Minimum optical phonon frequency and density for a set of crystals of space group I-42d

Listed below are 9 crystals of space group I-42d with their minimum optical phonon frequency and density. The values were calculated in UPET at the PET-OMAD-S level.

| crystal | min. optical phonon at Γ (cm⁻¹) | density (g/cm³) |
|---|---|---|
| SiO2 | 130 | 2.2 |
| CsInS2 | 42 | 4.1 |
| ZnGeP2 | 93 | 4.2 |
| GaAlSb2 | 60 | 4.9 |
| ZnGeAs2 | 67 | 5.3 |
| BeSnSb2 | 56 | 5.6 |
| ZnGeSb2 | 50 | 5.6 |
| SiPbAs2 | 23 | 6.5 |
| GaAuS2 | -37 | 6.6 |

The minimum optical phonon frequency ranged from -37 cm⁻¹ for GaAuS2 to 130 cm⁻¹ for SiO2. Crystals with a higher minimum optical phonon frequency mostly had a lower density. ZnGeAs2 and CsInS2 went against this. With a minimum optical phonon frequency of 67 cm⁻¹, ZnGeAs2 exceeded CsInS2, at 42 cm⁻¹, yet the density of ZnGeAs2 was 5.3 g/cm³ and thus higher than the 4.1 g/cm³ of CsInS2.

Some phonon frequencies in the table were listed as negative. These stood for imaginary frequencies and meant that the structure, as computed, was unstable in this form.